Calculated values of the effective electron mass and mean nearest-neighbour distance for 9 crystals that contain iodine are collected in the table. The calculations used r2SCAN in the unnamed plane-wave code. Mean atomic masses come straight from the formula, not from the calculations.

```
crystal          structure  electron mass (mₑ)  mean atomic mass (u)  mean nearest-neighbour distance (Å)
AlI3O9                P6_3                 0.8                  42.4                               1.8211
NaBi4IO6            P6/mmm                 0.3                  90.2                               2.3496
KBi4IO6             P6/mmm                 0.4                  91.5                               2.3533
Y4PIO4                C2/m                 1.7                  57.7                               2.3982
CuI            zinc blende                 0.2                  95.2                               2.6079
Na3CrI6              P-31c                 6.2                  88.2                               2.8959
CsGeI3                 R3m                 0.3                 117.2                               3.0452
Rb2Pb2IBr2Cl3         Pmm2                 0.3                  97.8                               3.0593
CsK3I2Cl2           I4/mmm                 0.4                  71.9                               3.4162
```

The effective electron mass ranges from 0.2 mₑ for CuI to 6.2 mₑ for Na3CrI6. In most cases, a crystal with a larger effective electron mass has a lower mean atomic mass. Compare Na3CrI6 with AlI3O9. The effective electron mass of Na3CrI6 is larger (6.2 mₑ against 0.8 mₑ), while its mean atomic mass is higher (88.2 u against 42.4 u). A second exception involves CsGeI3 and CuI. CsGeI3 has the larger effective electron mass (0.3 mₑ against 0.2 mₑ), yet its mean atomic mass of 117.2 u is higher than the 95.2 u found for CuI.